I calculated the substitution energy, density of states near the Fermi level, change in volume per atom and distance to the site's neighbours of 14 point defects in crystals that contain tin with PBE+D3(BJ) in VASP, and the table below lists the results.

<table>
<tr><th>crystal</th><th>crystal structure</th><th>defect</th><th>substitution energy (eV)</th><th>DOS within 0.4 eV of the Fermi level (states/eV per atom)</th><th>change in volume (%)</th><th>mean distance to neighbours (Å)</th></tr>
<tr><td>ZrSnSe4</td><td>P2/m</td><td>I-doped, cell of 24 atoms</td><td>−0.681</td><td>0.2</td><td>3.95</td><td>3.038</td></tr>
<tr><td>NbSnS4</td><td>P-3m1</td><td>Br-doped, cell of 24 atoms</td><td>−0.337</td><td>0.3</td><td>3.33</td><td>2.794</td></tr>
<tr><td>ZrSnTeSe3</td><td>P3m1</td><td>Bi-doped, cell of 24 atoms</td><td>0.795</td><td>0.3</td><td>1.53</td><td>2.856</td></tr>
<tr><td>TiSn2Se5S</td><td>Cm</td><td>Bi-doped, cell of 27 atoms</td><td>0.537</td><td>0.3</td><td>1.37</td><td>2.828</td></tr>
<tr><td>WSnSe2S2</td><td>P3m1</td><td>Mo-doped, cell of 24 atoms</td><td>−0.331</td><td>0.2</td><td>−0.09</td><td>2.524</td></tr>
<tr><td>Sn2TeSeS2</td><td>P3m1</td><td>Sb-doped, +1% biaxial strain in the (0001) plane, cell of 24 atoms</td><td>0.574</td><td>0.3</td><td>−0.11</td><td>3.024</td></tr>
<tr><td>TaSn2Se6</td><td>P-3m1</td><td>Sc-doped, cell of 36 atoms</td><td>−2.554</td><td>0.3</td><td>−0.95</td><td>2.676</td></tr>
<tr><td>MoSnSe2S2</td><td>P3m1</td><td>Sc-doped, cell of 24 atoms</td><td>−3.801</td><td>0.2</td><td>−0.97</td><td>2.590</td></tr>
<tr><td>SnO</td><td>P4/nmm</td><td>Ga-doped, −0.75% biaxial strain in the (001) plane, cell of 32 atoms</td><td>0.549</td><td>0.1</td><td>−1.23</td><td>2.171</td></tr>
<tr><td>TiSnTe4</td><td>P3m1</td><td>Ga-doped, cell of 24 atoms</td><td>−0.101</td><td>0.6</td><td>−1.88</td><td>2.800</td></tr>
<tr><td>MoSnSe4</td><td>P-6m2</td><td>As-doped, cell of 24 atoms</td><td>0.916</td><td>0.3</td><td>−2.04</td><td>2.596</td></tr>
<tr><td>TiSnSe2S2</td><td>P3m1</td><td>In-doped, cell of 24 atoms</td><td>0.434</td><td>0.3</td><td>−2.15</td><td>2.594</td></tr>
<tr><td>PtSnSe4</td><td>P-3m1</td><td>N-doped, cell of 24 atoms</td><td>3.681</td><td>0.3</td><td>−2.70</td><td>2.166</td></tr>
<tr><td>PtSnSe3S</td><td>P3m1</td><td>N-doped, cell of 24 atoms</td><td>2.417</td><td>0.2</td><td>−3.91</td><td>2.201</td></tr>
</table>

The largest distance to the site's neighbours here belongs to I-doped ZrSnSe4, at 3.038 Å. At the other end is N-doped PtSnSe4, with 2.166 Å. Where the change in volume per atom is larger, the distance to the site's neighbours tends to be larger too, with some exceptions. Mo-doped WSnSe2S2 does not fit this: its change in volume per atom is larger than that of Ga-doped TiSnTe4 (−0.09 % against −1.88 %), yet its distance to the site's neighbours is smaller (2.524 Å against 2.800 Å). Another case that does not fit is Br-doped NbSnS4 compared with Sb-doped Sn2TeSeS2. The change in volume per atom of Br-doped NbSnS4 is larger (3.33 % for Br-doped NbSnS4, −0.11 % for Sb-doped Sn2TeSeS2), while its distance to the site's neighbours is smaller (2.794 Å for Br-doped NbSnS4, 3.024 Å for Sb-doped Sn2TeSeS2).

For the defect energies I assume neutral defects and atoms exchanged with the pure elements.